For 9 films that contain magnesium, band gap, mean nearest-neighbour distance and ionisation energy were calculated with PBEsol using the unnamed code. The results are listed below.

| crystal | crystal structure | film | band gap (eV) | mean nearest-neighbour distance (Å) | ionisation energy (eV) |
|---|---|---|---|---|---|
| NaMgF3(001) | Pnma | 5.4 Å | 5.67 | 1.998 | 7.727 |
| Mg5Se2S3(010) | Cm | 8.2 Å | 2.96 | 2.417 | 6.310 |
| La2MgHfO6(11-20) | – | 11 Å, O at the surface | 3.84 | 2.088 | 5.874 |
| MgZnCdO3(010) | Cm | 10.0 Å | 1.26 | 1.962 | 5.713 |
| MgTe(10-10) | NiAs type | 7.2 Å | 1.56 | 2.904 | 5.641 |
| MgCd3Ge4N8(010) | – | 14 Å, Mg at the surface | 1.09 | 1.920 | 5.517 |
| MgO(10-10) | P6_3/mmc | 15.1 Å | 3.10 | 2.000 | 5.264 |
| Mg9Zn4Sn2O15(100) | – | 13 Å, Sn at the surface | 0.72 | 2.043 | 5.000 |
| Mg2C(111) | antifluorite | 9.4 Å | 0.61 | 2.346 | 2.995 |

Values of band gap range from 0.61 eV for Mg2C(111) to 5.67 eV for NaMgF3(001). Crystals with a higher ionisation energy mostly have a larger band gap as well. MgZnCdO3(010) and MgO(10-10) run against this tendency. MgZnCdO3(010) has the higher ionisation energy, 5.713 eV against 5.264 eV, yet its band gap is smaller: 1.26 eV against 3.10 eV.